This table covers 6 crystals of space group P-4m2. For each of them it gives the minimum direct gap, formation energy and lattice parameter c. The values come from rSCAN calculations run in GPAW.

| crystal | minimum direct gap (eV) | formation energy (eV/atom) | c (Å) |
|---|---|---|---|
| TaAlO4 | 3.51 | -2.9875 | 5.145 |
| ScTaO4 | 3.42 | -3.3546 | 5.173 |
| Be2SeS | 3.19 | -1.0912 | 5.014 |
| LuTaO4 | 3.17 | -3.3385 | 5.320 |
| LaTaO4 | 3.07 | -3.1588 | 5.758 |
| YGaN2 | 2.17 | -0.9623 | 4.859 |

In most pairs of crystals, the one with the higher formation energy has the smaller lattice parameter c. LaTaO4 does not fit this pattern when set beside ScTaO4. Its formation energy is higher, -3.1588 eV/atom against -3.3546 eV/atom. Its lattice parameter c is larger, 5.758 Å against 5.173 Å. LaTaO4 has the largest lattice parameter c of the table, 5.758 Å. YGaN2 has the smallest, 4.859 Å.